## Crystals that contain oxygen, maximum atomic spin moments

I calculated the maximum atomic spin moments of 18 crystals that contain oxygen with r2SCAN, using VASP, and collected the results in the table below. The geometries were relaxed with PBE+U in a separate step before I ran these calculations. The mean atomic mass is not a result of the calculations. It follows directly from each formula.

```
crystal        structure  mean atomic mass (u)  max. spin moment of an atom (μB)
RbMnAsO4            Pnma                  39.9                              4.49
Mn7CuPt2O12           C2                  46.8                              4.49
MnBBiO4             Cmce                  48.4                              4.49
FeCo2O4             Imma                  34.0                              4.08
Fe2Ni3GeO8        P6_3mc                  34.9                              3.95
Li3Mn2IrO6          C2/m                  34.9                              3.90
Cr2GeO4       I2_12_12_1                  34.4                              3.69
Mn2CdP2O10          Fddd                  29.6                              3.22
BaCo2Si2O8            P1                  33.8                              3.02
CrGaNi2O5       P6_3/mmc                  35.5                              2.98
Li8Cr2Cu3O10          P1                  22.2                              2.84
K3CrO3             I-43m                  31.0                              2.71
CoP2O4          P4_2/mbc                  26.4                              2.68
VNi2SbO6              R3                  38.6                              1.82
Ba3NiRu2O9      P6_3/mmc                  54.5                              1.80
SrTa4V2O16          Amm2                  50.8                              0.00
RbVAs2O8             R-3                  34.5                              0.00
BaNb2V2O11          R-3m                  37.6                              0.00
```

Knowing the maximum atomic spin moment of a crystal in this table tells little about its mean atomic mass. VNi2SbO6 and Ba3NiRu2O9 have nearly the same maximum atomic spin moment (1.82 μB and 1.80 μB), but clearly different mean atomic mass: 38.6 u against 54.5 u.